Calculations with PBE+D3(BJ) in the unnamed code gave the Young's modulus, maximum zone-centre phonon frequency without LO shift and elastic constant C33 of 10 crystals that contain aluminium shown in the table.

```
crystal    structure  Young's modulus (GPa)  max. phonon at Γ, no LO shift (cm⁻¹)  C33 (GPa)
Al4TeSe2S       P3m1                   46.0                                461.02      34.84
Al2SeS         P-3m1                   49.0                                478.05      37.59
AlGaTe2         P3m1                   41.9                                388.63      33.62
Al4Te2SeS       P3m1                   43.7                                455.46      33.42
Al4Se3S         P3m1                   47.0                                470.33      36.99
Al3Ga5Se8       P3m1                   47.2                                413.32      36.50
Al2SeS         P-6m2                   48.4                                482.78      37.37
Al8Se5S3        P3m1                   48.1                                478.26      35.53
AlSbTeSe2        R3m                   46.4                                302.72      44.51
Al2SeS2        P-3m1                   51.7                                511.74      43.60
```

Maximum zone-centre phonon frequency without LO shift: maximum 511.74 cm⁻¹ for Al2SeS2, minimum 302.72 cm⁻¹ for AlSbTeSe2. A higher Young's modulus mostly goes with a higher maximum zone-centre phonon frequency without LO shift. Al3Ga5Se8 departs from the tendency relative to Al4TeSe2S: Young's modulus 47.2 GPa against 46.0 GPa, maximum zone-centre phonon frequency without LO shift 413.32 cm⁻¹ against 461.02 cm⁻¹. Its maximum zone-centre phonon frequency without LO shift is thus lower although its Young's modulus is higher. The 7 crystals that contain sulfur have a mean maximum zone-centre phonon frequency without LO shift of 476.81 cm⁻¹. For the others, the mean is 368.22 cm⁻¹.